We calculated band gap and formation energy for 10 crystals that contain oxygen with PBE, using GPAW, and put the results in the table below. The mean atomic mass follows directly from the chemical formula, so no calculation was needed for it.

```
crystal	structure	mean atomic mass (u)	band gap (eV)	formation energy (eV/atom)
Ni2PbAs2H2O10	C2/m	37	0.485	-1.01
SiSnCO6	P2	28	2.523	-1.55
SiGeSn2O8	R3m	39	2.225	-1.62
Mg3Zn2Cd3O8	Pmm2	42	0.831	-1.65
Mg2HfSnO6	I4/m	44	2.154	-2.27
Ba2TaBiO6	Pmm2	76	2.033	-2.41
MgO	Pm-3n	20	2.917	-2.55
MgTi2CdO6	R3	33	3.113	-2.56
NaZr2BiO6	Amm2	51	3.278	-2.58
LuYTa2O8	P2	63	4.111	-3.22
```

Crystals with a higher formation energy mostly have a smaller band gap. It doesn't hold for SiSnCO6 compared with Ba2TaBiO6. Its formation energy is higher (-1.55 eV/atom against -2.41 eV/atom), yet its band gap, at 2.523 eV, is larger than that of Ba2TaBiO6, at 2.033 eV.

One caveat: whether all of these crystals can be made is not something this kind of calculation shows, and some exist only on paper.